## Crystals that contain indium: density, mean nearest-neighbour distance and Fermi velocity

This table holds density, mean nearest-neighbour distance and Fermi velocity for 10 crystals that contain indium. The values come from PBEsol calculations in VASP.

| crystal | structure | density (g/cm³) | mean nearest-neighbour distance (Å) | mean Fermi velocity (×10⁵ m/s) |
|---|---|---|---|---|
| InHgO2 | R-3m | 9.1 | 2.215 | 3.49 |
| In2PN | R-3m | 7.0 | 2.481 | 6.91 |
| AlInAs2 | P-3m1 | 5.9 | 2.690 | 6.65 |
| InRu2W | Heusler | 13.6 | 2.709 | 2.14 |
| Ta2InMo | Heusler | 13.5 | 2.840 | 2.31 |
| Li2InCd | Heusler | 5.6 | 2.851 | 12.28 |
| InGe | NiAs type | 6.6 | 2.880 | 9.93 |
| In2CuSn | Pm | 7.9 | 2.906 | 8.91 |
| InAg | Fd-3m | 9.1 | 2.978 | 11.05 |
| MgIn2 | I4/mmm | 6.0 | 3.148 | 11.03 |

The Fermi velocity ranges from 2.14 ×10⁵ m/s for InRu2W to 12.28 ×10⁵ m/s for Li2InCd. Where the Fermi velocity is higher, the mean nearest-neighbour distance is mostly larger as well. In2PN runs against this: its Fermi velocity is higher than that of Ta2InMo (6.91 ×10⁵ m/s against 2.31 ×10⁵ m/s), but its mean nearest-neighbour distance is smaller (2.481 Å against 2.840 Å). Another pair runs against the tendency: InHgO2 has the higher Fermi velocity (3.49 ×10⁵ m/s, against 2.14 ×10⁵ m/s for InRu2W) but the smaller mean nearest-neighbour distance (2.215 Å, against 2.709 Å).